For 12 sheets that contain tellurium, we calculated the energy above the bulk, mean nearest-neighbour distance and layer spacing with PET-OMat-S+D3(BJ), using UPET 0.3.1. The results are collected in the table below.

```
crystal	form	energy above the bulk (J/m²)	mean nearest-neighbour distance (Å)	layer spacing (Å)
CuTe2Cl	3 layers	0.483	2.438	5.338
Mo2TeSeS2	2 layers	0.596	2.476	6.341
WMoTeSe3	2 layers	0.595	2.563	6.597
ScAsTeSe2	3 layers	0.771	2.716	9.338
As2Te2S	2 layers	0.437	2.748	9.539
TiGeTe6	2 layers	0.445	2.790	6.659
ScSb3Te2Se4	2 layers	0.473	2.805	9.703
Bi2Sb2Te2Se3S	2 layers	0.368	2.853	9.637
Bi2TeSe2	3 layers	0.348	2.945	9.753
In2BiSbTe6	2 layers	0.444	2.972	9.754
GeSnBi4Te8	2 layers	0.503	3.014	13.912
BiTeI	4 layers	0.288	3.112	6.870
```

Crystals with a larger mean nearest-neighbour distance tend to have a larger layer spacing as well, though not necessarily without exceptions. One departure concerns BiTeI and ScSb3Te2Se4. With 3.112 Å, BiTeI has a larger mean nearest-neighbour distance than ScSb3Te2Se4 with 2.805 Å, but its layer spacing is smaller: 6.870 Å compared with 9.703 Å.